The distance to the site's neighbours and change in volume per atom of 16 indium-doped crystals that contain lead were calculated with PBEsol, using GPAW, and are collected in the table.

| crystal | crystal structure | defect | mean distance to neighbours (Å) | change in volume (%) |
|---|---|---|---|---|
| SiPbC2 | P-4m2 | In-doped, cell of 32 atoms | 2.201 | -0.64 |
| Sn2PbC3 | P3m1 | In-doped, cell of 24 atoms | 2.222 | 0.29 |
| PbF2 | Pnma | In-doped, cell of 24 atoms | 2.418 | -1.04 |
| Si3Pb | P-4m2 | In-doped, cell of 32 atoms | 2.551 | -0.48 |
| Ge3Pb | P6_3mc | In-doped, cell of 32 atoms | 2.588 | -0.93 |
| GePbTeS | R3m | In-doped, cell of 28 atoms | 2.703 | -1.37 |
| Pb6SeS5 | P2/m | In-doped, cell of 24 atoms | 2.785 | -1.63 |
| Pb3SeS2 | P-3m1 | In-doped, cell of 24 atoms | 2.828 | -1.46 |
| Li3Pb | Fm-3m | In-doped, cell of 32 atoms | 2.893 | -0.17 |
| CdPbSeS | R3m | In-doped, cell of 28 atoms | 2.894 | -1.08 |
| SnPb3S4 | Cmmm | In-doped, cell of 32 atoms | 2.922 | -0.83 |
| Ta6SnPb | Pm-3 | In-doped, cell of 32 atoms | 2.932 | -0.29 |
| CdPb3Se4 | R-3m | In-doped, cell of 32 atoms | 2.934 | -0.87 |
| Pb4Se3S | Pm-3m | In-doped, cell of 32 atoms | 2.944 | -0.89 |
| Sn4Pb2Te3Se3 | P2/m | In-doped, cell of 24 atoms | 3.040 | -0.53 |
| SnPb | R-3m | In-doped, cell of 32 atoms | 3.367 | -0.66 |

The distance to the site's neighbours ranges from 2.201 Å for In-doped SiPbC2 to 3.367 Å for In-doped SnPb. Within the present data, the change in volume per atom gives no clear indication of the distance to the site's neighbours.